For 7 crystals that contain copper, the densities of states near the Fermi level were calculated with PBEsol using VASP. The results are collected in the following table. The geometries were not relaxed in these calculations but taken from an earlier relaxation with PBE. The mean atomic mass is not a product of the calculations. It is fixed by the chemical formula.

```
crystal	structure	DOS within 0.2 eV of the Fermi level (states/eV per atom)	mean atomic mass (u)
Al4NiCu2Ag	Pmmm	0.24	50.2
AlCu2IN2	I-4m2	0.26	51.5
AlNiCu	Cm	0.50	49.7
BaCuSnTe4	I-4	0.60	118.6
Cu3Se2	P-42_1m	0.85	69.7
Ba2CuTe3	P-6	0.94	120.2
TaCu2	cubic Laves	1.81	102.7
```

TaCu2 shows the highest density of states near the Fermi level, 1.81 states/eV per atom, whereas Al4NiCu2Ag shows the lowest, 0.24 states/eV per atom. On the whole, the mean atomic mass is higher where the density of states near the Fermi level is higher, though the tendency is not strict. The tendency does not hold for AlNiCu and Al4NiCu2Ag. Although the density of states near the Fermi level of AlNiCu is higher (0.50 states/eV per atom, compared with 0.24 states/eV per atom), its mean atomic mass of 49.7 u is lower than the 50.2 u of Al4NiCu2Ag. Averaged over the 3 crystals that contain aluminium, the density of states near the Fermi level is 0.33 states/eV per atom. For the others the average is 1.05 states/eV per atom.